**Calculated density, Fermi velocity and lattice parameter a for crystals of space group R-3m that contain germanium**

We ran r2SCAN calculations in VASP 6.6.1 for 10 crystals of space group R-3m that contain germanium. The table shows the resulting density, Fermi velocity and lattice parameter a. The mean atomic mass is not a calculated result. It follows from the formula.

```
crystal	density (g/cm³)	mean Fermi velocity (×10⁵ m/s)	a (Å)	mean atomic mass (u)
W2GeC	13.909	4.642	3.113	113
TaNbGe2	9.630	4.741	3.712	105
PtGeO2	10.139	3.976	3.017	75
MgGeSb2	5.669	7.565	3.963	85
Ta2GeC	12.850	5.828	3.194	112
Nb2GeC	7.701	5.064	3.225	68
TiVGe2	6.177	2.580	3.577	61
TiGe	6.172	3.897	2.949	60
MgGeAs2	5.149	6.189	3.733	62
MgGeP2	3.731	5.680	3.594	40
```

A higher Fermi velocity mostly goes with a larger lattice parameter a here. W2GeC breaks the pattern when set beside TiVGe2. Its Fermi velocity is higher (4.642 ×10⁵ m/s against 2.580 ×10⁵ m/s). Its lattice parameter a, however, is smaller (3.113 Å against 3.577 Å).

The comparison of Ta2GeC with TaNbGe2 gives one more exception. Here Ta2GeC has the higher Fermi velocity of the two, at 5.828 ×10⁵ m/s compared with 4.741 ×10⁵ m/s. But Ta2GeC has a smaller lattice parameter a, at 3.194 Å compared with 3.712 Å for TaNbGe2. Averaged over the 3 crystals that contain magnesium, the Fermi velocity is 6.478 ×10⁵ m/s. For the rest it is 4.390 ×10⁵ m/s.